Density, formation energy and volume per atom in a set of crystals that contain niobium

For 14 crystals that contain niobium, the density, formation energy and volume per atom were calculated with r2SCAN using the unnamed plane-wave code, and the results are collected in the table below. Mean atomic masses are included for reference. They are fixed by the composition and do not come from the calculations.

| crystal | structure | density (g/cm³) | formation energy (eV/atom) | volume per atom (Å³) | mean atomic mass (u) |
|---|---|---|---|---|---|
| Nb3VN4 | Imm2 | 7.8 | -1.30 | 10.32 | 48.2 |
| NbO2 | Pa-3 | 6.4 | -2.55 | 10.75 | 41.6 |
| HfNbWC3 | P3m1 | 12.1 | -0.58 | 11.28 | 81.9 |
| Ta3Nb4VC8 | Cm | 9.8 | -0.25 | 11.30 | 66.3 |
| BaSrTiNbO6 | P4/nmm | 5.9 | -3.28 | 12.95 | 46.2 |
| NbBiO4 | I4_1/a | 7.6 | -2.28 | 13.39 | 61.0 |
| Ti2NbAl5Co4 | Pm | 5.7 | -0.26 | 13.52 | 46.6 |
| Ta2NbCo2Cu | I4/mmm | 12.4 | 0.05 | 14.17 | 106.0 |
| TaNbB2 | P-6m2 | 8.4 | -0.19 | 14.62 | 73.9 |
| NbCuPtRu | P4mm | 12.8 | -0.35 | 14.67 | 113.2 |
| Sr2NbPbO6 | P4mm | 6.2 | -2.50 | 15.30 | 57.1 |
| TaNbAl6 | Amm2 | 5.8 | -0.43 | 15.70 | 54.5 |
| NbAlMo2 | Heusler | 8.1 | -0.05 | 15.91 | 77.9 |
| Nb2Ge2SnC | I-4m2 | 6.2 | 0.23 | 20.48 | 77.0 |

Of the crystals listed, Nb2Ge2SnC has the highest formation energy, at 0.23 eV/atom, and BaSrTiNbO6 the lowest formation energy, at -3.28 eV/atom. The formation energy and the mean atomic mass broadly rise together: entries whose formation energy is higher mostly have a mean atomic mass that is higher too. Ta3Nb4VC8 and HfNbWC3 illustrate an exception: the formation energy of Ta3Nb4VC8 (-0.25 eV/atom) is higher than that of HfNbWC3 (-0.58 eV/atom), but the mean atomic mass of Ta3Nb4VC8 (66.3 u) is lower than that of HfNbWC3 (81.9 u). If the table is divided according to whether the crystals contain oxygen, the 4 that do have a mean formation energy of -2.65 eV/atom and the rest -0.31 eV/atom.